## Table of volume per atom and band gap: crystals that contain zinc

Here are the volume per atom and band gap of 10 crystals that contain zinc. None of these values is taken from experiment: each comes from my own PBEsol calculation in GPAW.

| crystal | volume per atom (Å³) | band gap (eV) |
|---|---|---|
| ZnCl2 (Pna2_1) | 24.890 | 4.00 |
| ZnF2 (fluorite) | 10.347 | 3.36 |
| ZnCd2Br4F2 (Immm) | 27.024 | 1.71 |
| ZnCuAgSiS4 (I-4) | 18.916 | 1.07 |
| Mg2Zn3CdO6 (Cm) | 12.450 | 1.06 |
| Zn2CdTe3 (P3m1) | 29.776 | 0.85 |
| Zn4S3O (Cm) | 17.179 | 0.68 |
| Zn3Te2S (P3m1) | 24.848 | 0.39 |
| ZnSn3O4 (Cmmm) | 14.004 | 0.00 |
| ZnCdGe2As4 (I-4) | 23.705 | 0.00 |

The band gap and the volume per atom do not appear to be related in any clear way here. The volume per atom is largest for Zn2CdTe3, with 29.776 Å³, and smallest for ZnF2, with 10.347 Å³. I average the volume per atom separately: 14.544 Å³ for the 3 crystals that contain oxygen, and 22.787 Å³ for the rest.